Calculated band gaps of crystals that contain oxygen

Calculated band gaps for 7 crystals that contain oxygen are given in the table. The calculations used PBEsol+U as implemented in SIESTA 5.4.2. Structural relaxation was carried out separately, with PBEsol, prior to these calculations. The mean atomic mass requires no calculation beyond the formula itself.

| crystal | structure | mean atomic mass (u) | band gap (eV) |
|---|---|---|---|
| HfTiPb2O6 | P4/mmm | 74 | 2.15 |
| HfTiPb2O6 | Pmm2 | 74 | 2.34 |
| Ta2O5 | Pbam | 63 | 2.84 |
| NaLiLa2Hf4O12 | P1 | 61 | 3.71 |
| Cd2SeSO8 | Amm2 | 39 | 2.11 |
| KLaTi2O6 | Pmm2 | 37 | 2.22 |
| TiO2 | Pnma | 27 | 3.54 |

At the upper end of the band gap values is NaLiLa2Hf4O12 with 3.71 eV. At the lower end is Cd2SeSO8 with 2.11 eV. The mean atomic mass and the band gap vary largely independently of each other in these data.

As a caveat, the calculations do not demonstrate that all of these crystals can be produced. Some of them have so far been described only on paper.